## Table of formation energy, minimum direct gap and effective electron mass for crystals of space group Fm-3m

We consider 14 crystals of space group Fm-3m. For each of them, formation energy, minimum direct gap and effective electron mass were calculated with r2SCAN, using the unnamed plane-wave code.

```
crystal    formation energy (eV/atom)  minimum direct gap (eV)  electron mass (mₑ)
BaSrGe2O6                       −2.36                    0.381                 0.1
Sr2ZrPbO6                       −2.69                    3.300                 0.4
Ba2SbPO6                        −2.26                    3.190                 0.4
ZrGe2SnO6                       −1.63                    1.935                 0.3
Ca2TiSiO6                       −3.28                    2.881                 1.1
Mg2ZrHfO6                       −2.75                    1.500                 0.3
SrSn2PbO6                       −2.00                    2.236                 0.2
KSn2BiO6                        −1.55                    1.708                 0.3
Cs2InAgF6                       −2.64                    2.758                 0.4
Sr2ScNbO6                       −3.41                    3.273                 0.6
YNbPb2O6                        −2.45                    2.722                 0.3
CsLiTa2O6                       −2.66                    2.563                 0.4
KScTi2O6                        −2.94                    1.517                 0.6
Cs3AlF6                         −3.41                    7.394                 0.4
```

There is a general trend between the effective electron mass and the formation energy. It is not strict, but a larger effective electron mass mostly means a lower formation energy. An exception to the trend: Ba2SbPO6 has a larger effective electron mass than Mg2ZrHfO6 (0.4 mₑ against 0.3 mₑ), but a higher formation energy (−2.26 eV/atom against −2.75 eV/atom). Some crystals here contain tin, namely 3 of them. Their formation energy averages −1.73 eV/atom. The rest average −2.80 eV/atom.